Computed mean nearest-neighbour distance, longitudinal speed of sound and bulk modulus for a set of crystals that contain arsenic

For 9 crystals that contain arsenic, the mean nearest-neighbour distance, longitudinal speed of sound and bulk modulus given below were obtained from PBE calculations performed with VASP 6.6.1.

```
crystal      structure  mean nearest-neighbour distance (Å)  longitudinal speed of sound (km/s)  bulk modulus (GPa)
Al3As2N          I-4m2                                 2.23                                 6.4                  89
Al2AsP             R3m                                 2.41                                 6.6                  75
Al5As3P2           R3m                                 2.42                                 6.5                  73
Sn4As3P          Pm-3m                                 2.88                                 4.2                  66
Al4SbAs2P           Cm                                 2.46                                 5.7                  65
GaAlAs2          P-4m2                                 2.48                                 5.2                  64
Al2In4As3P3       P3m1                                 2.52                                 4.8                  60
AlGaIn2As3P       Pmm2                                 2.50                                 4.7                  59
Al2GaSb2As        Imm2                                 2.56                                 4.6                  52
```

Among the crystals considered, Al2AsP has the highest longitudinal speed of sound (6.6 km/s) and Sn4As3P the lowest (4.2 km/s). Crystals with a larger mean nearest-neighbour distance tend to have a lower longitudinal speed of sound.

Not all crystals follow this pattern. The mean nearest-neighbour distance is larger for Al2AsP (2.41 Å) than for Al3As2N (2.23 Å), whereas the longitudinal speed of sound of Al2AsP (6.6 km/s) is higher than that of Al3As2N (6.4 km/s). The 3 crystals that contain gallium have a mean longitudinal speed of sound of 4.8 km/s, compared with 5.7 km/s for the remainder.